**Computed heat capacity at 300 K, elastic constant C13, Grüneisen parameter and lattice parameter c for crystals of the WC type**

For 10 crystals of the WC type, the table gives the heat capacity at 300 K, elastic constant C13, Grüneisen parameter and lattice parameter c as calculated with PET-OMAD-S in UPET 0.3.1.

| crystal | isobaric heat capacity at 300 K (J/(K·mol of atoms)) | C13 (GPa) | Grüneisen parameter at 300 K | c (Å) |
|---|---|---|---|---|
| MoC | 17.9 | 181 | 1.51 | 2.81 |
| TaC | 20.0 | 173 | 1.83 | 2.86 |
| WN | 20.7 | 287 | 2.01 | 2.88 |
| TiSe | 23.0 | 81 | 1.58 | 3.36 |
| HfS | 22.5 | 104 | 1.49 | 3.41 |
| ZrS | 22.3 | 96 | 1.45 | 3.43 |
| HfSe | 23.9 | 96 | 1.60 | 3.60 |
| MoSb | 23.6 | 148 | 1.35 | 3.63 |
| ZrTe | 24.1 | 81 | 1.55 | 3.86 |
| LiPt | 21.9 | 45 | 1.10 | 4.20 |

As a tendency, crystals whose lattice parameter c is larger have a lower elastic constant C13. A counterexample is MoSb, whose lattice parameter c of 3.63 Å is larger than the 3.36 Å of TiSe, while its elastic constant C13, 148 GPa, is higher than the 81 GPa found for TiSe. Although the lattice parameter c of TaC (2.86 Å) is close to that of WN (2.88 Å), their elastic constant C13 differs clearly: 173 GPa against 287 GPa. In the table, the highest elastic constant C13 belongs to WN (287 GPa) and the lowest elastic constant C13 to LiPt (45 GPa).